# Results for crystals of two elements: minimum optical phonon frequency, density of states near the Fermi level, phonon-limited resistivity at 300 K and product of resistivity and mean free path

Listed below are the calculated minimum optical phonon frequency, density of states near the Fermi level, phonon-limited resistivity at 300 K and product of resistivity and mean free path of 11 crystals of two elements. All values come from PBEsol calculations carried out in the unnamed plane-wave code.

```
crystal    structure  min. optical phonon at Γ (cm⁻¹)  DOS within 0.2 eV of the Fermi level (states/eV per atom)  resistivity from phonons at 300 K (μΩ cm)  resistivity × mean free path (×10⁻¹⁶ Ω m²)
NaIn2    cubic Laves                             27.7                                                      0.466                                       27.5                                        11.9
BaMg4         I4/mmm                             83.0                                                      0.843                                       25.3                                        12.6
TaNb3         P4/mmm                            100.3                                                      1.474                                       17.6                                         4.2
TiMo3           Cmmm                            110.9                                                      0.873                                       12.4                                         6.8
RuMo            R-3m                            113.8                                                      0.995                                       15.1                                         4.7
SrSi2       I4_1/amd                            126.1                                                      0.274                                       30.2                                        25.0
HfN        NiAs type                            129.3                                                      0.255                                       13.6                                        12.5
WMo3            Immm                            138.2                                                      0.567                                        5.5                                         6.6
Rh2W            Cmcm                            139.4                                                      0.823                                       22.1                                         9.3
NbMo3           P2/m                            178.0                                                      0.498                                        4.6                                         7.6
TiMo3           P2/m                            185.7                                                      0.795                                       10.2                                         7.2
```

The density of states near the Fermi level is highest for TaNb3, at 1.474 states/eV per atom, and lowest for HfN, at 0.255 states/eV per atom. As a general tendency, the density of states near the Fermi level is lower where the product of resistivity and mean free path is larger. The tendency does not hold for every pair. For BaMg4, the product of resistivity and mean free path is larger than for NbMo3 (12.6 ×10⁻¹⁶ Ω m² and 7.6 ×10⁻¹⁶ Ω m²), but the density of states near the Fermi level is higher (0.843 states/eV per atom and 0.498 states/eV per atom). For BaMg4 and HfN, the product of resistivity and mean free path is nearly equal (12.6 ×10⁻¹⁶ Ω m² and 12.5 ×10⁻¹⁶ Ω m²), while the density of states near the Fermi level differs markedly (0.843 states/eV per atom and 0.255 states/eV per atom).